# Results for crystals of space group Pm that contain silicon: density, mean nearest-neighbour distance and formation energy

For 13 crystals of space group Pm that contain silicon we calculated the density, mean nearest-neighbour distance and formation energy with PBEsol in the unnamed code, and the results are in the table below. The mean atomic mass in the table comes straight from the formula, not from the calculations.

```
crystal       density (g/cm³)  mean nearest-neighbour distance (Å)  mean atomic mass (u)  formation energy (eV/atom)
NiPt3SiGe3               12.2                                2.419                111.24                       −0.53
PdIr3Si2Ge2              12.4                                2.428                110.56                       −0.57
CoPt3Si2Ge2              12.0                                2.393                105.70                       −0.59
Ni4Pt4Si5Ge3             10.3                                2.348                 85.84                       −0.58
Si2Ge3SnPbC               5.8                                2.235                 76.50                        0.38
NiPd2IrSi4                8.6                                2.371                 72.01                       −0.64
ZrHfTi2Si4                6.3                                2.522                 59.72                       −0.88
TiNiPd2Si4                6.3                                2.405                 53.97                       −0.53
VCo4Ni3Si4                7.4                                2.302                 47.92                       −0.52
HfSiSn2O8                 7.1                                1.942                 47.67                       −2.34
Si5Ge3SnC3                4.4                                2.057                 42.75                        0.27
SiGe5N8                   5.0                                1.807                 35.95                       −0.32
ZrSi4GeN8                 3.9                                1.762                 27.73                       −0.99
```

On the whole, the mean atomic mass and the mean nearest-neighbour distance go up together: a higher mean atomic mass tends to come with a larger mean nearest-neighbour distance. CoPt3Si2Ge2 and ZrHfTi2Si4 go the other way. Although the mean atomic mass of CoPt3Si2Ge2 (105.70 u) is higher than that of ZrHfTi2Si4 (59.72 u), the mean nearest-neighbour distance of CoPt3Si2Ge2 (2.393 Å) is smaller than that of ZrHfTi2Si4 (2.522 Å). The mean nearest-neighbour distance ranges from 1.762 Å for ZrSi4GeN8 up to 2.522 Å for ZrHfTi2Si4.